Below are calculated transverse speed of sound and basal-plane lattice thermal conductivity at 300 K for 12 crystals of space group R3m. The calculations used PET-OMAD-S and ran in UPET.

| crystal | transverse speed of sound (km/s) | basal-plane lattice thermal conductivity at 300 K (W/(m K)) |
|---|---|---|
| AlGaB2N4 | 5.578 | 44.4 |
| GaAlP2 | 3.493 | 47.4 |
| Si3Sn | 3.084 | 38.3 |
| BaTiO3 | 2.977 | 7.0 |
| Ga2In5N7 | 2.915 | 48.7 |
| AlIn4P5 | 2.729 | 32.6 |
| Ga2In5P7 | 2.681 | 28.5 |
| Ga3In2As2P3 | 2.627 | 18.2 |
| AlGa3InAs5 | 2.545 | 17.6 |
| AlGaSbAs | 2.536 | 20.6 |
| AlGa2In2As5 | 2.421 | 14.9 |
| Mg2BeCd2Te5 | 1.681 | 3.9 |

The basal-plane lattice thermal conductivity at 300 K ranges from 3.9 W/(m K) for Mg2BeCd2Te5 up to 48.7 W/(m K) for Ga2In5N7. The transverse speed of sound and the basal-plane lattice thermal conductivity at 300 K tend to rise together. Where the transverse speed of sound is higher, the basal-plane lattice thermal conductivity at 300 K is usually higher too.

BaTiO3 and AlGaSbAs go against the trend. The transverse speed of sound is 2.977 km/s for BaTiO3 and 2.536 km/s for AlGaSbAs. But the basal-plane lattice thermal conductivity at 300 K is 7.0 W/(m K) for BaTiO3 and 20.6 W/(m K) for AlGaSbAs, so it is lower for BaTiO3. The same happens with AlGaB2N4 and Ga2In5N7. Of the two, AlGaB2N4 has the higher transverse speed of sound (5.578 km/s against 2.915 km/s). Its basal-plane lattice thermal conductivity at 300 K, though, is lower: 44.4 W/(m K) against 48.7 W/(m K). The 4 crystals that contain arsenic have a mean basal-plane lattice thermal conductivity at 300 K of 17.8 W/(m K). The others average 31.4 W/(m K). Keep in mind that a calculated crystal is not always a real one. These results do not show whether each can be made, and some exist only on paper.